### Crystals that contain tantalum: volume per atom and density

The table that follows gathers 15 crystals that contain tantalum together with their volume per atom and density. The values are not measured but calculated, with r2SCAN as implemented in VASP. I have included the mean atomic mass for reference. It is taken from the formula, not computed.

```
crystal             mean atomic mass (u)  volume per atom (Å³)  density (g/cm³)
TaV5N6 (P-62m)                     43.31                   8.9            8.081
Sr2TiTaO6 (P4/mmm)                 50.01                  12.6            6.570
Ti2TaMoC4 (R3m)                    52.58                  10.5            8.336
Cs2TaNbO6 (Pmm2)                   63.57                  18.1            5.829
LaHf2TaO8 (I-4)                    67.07                  12.3            9.076
TiTaSi2Ge2 (C2)                    71.71                  15.1            7.897
Ta2S5 (Cmmm)                       74.60                  24.6            5.038
TaNbCo6 (Fm-3m)                    78.43                  11.7           11.151
Ta5V2SiC6 (R3m)                    79.06                  11.4           11.475
TiTaGe4 (F222)                     86.56                  16.0            8.987
Ta6NbC7 (Immm)                     90.19                  11.2           13.418
HfTa2C3 (Immm)                     96.07                  11.5           13.861
HfTaN (Pmn2_1)                    124.48                  14.1           14.632
Ta3Te5Se (Cm)                     139.98                  25.6            9.084
HfTaIr6 (P4/mmm)                  189.09                  15.1           20.804
```

A higher density goes, in most cases, with a higher mean atomic mass. Consider TaV5N6 and Ta2S5. The density is 8.081 g/cm³ for TaV5N6 and 5.038 g/cm³ for Ta2S5, so TaV5N6 has the higher density. Its mean atomic mass, however, is lower: 43.31 u, as against 74.60 u. One might expect Ta2S5, with its heavier atoms, to be denser than TaV5N6. It is not, because each atom in Ta2S5 occupies 24.6 Å³, compared with 8.9 Å³ in TaV5N6, and this extra volume more than offsets the extra mass. I have separated the 4 crystals that contain hafnium from the rest. Their mean density is 14.593 g/cm³, against 8.715 g/cm³ for the others. Of the crystals in the table, HfTaIr6 has the highest density, 20.804 g/cm³, and Ta2S5 the lowest, 5.038 g/cm³.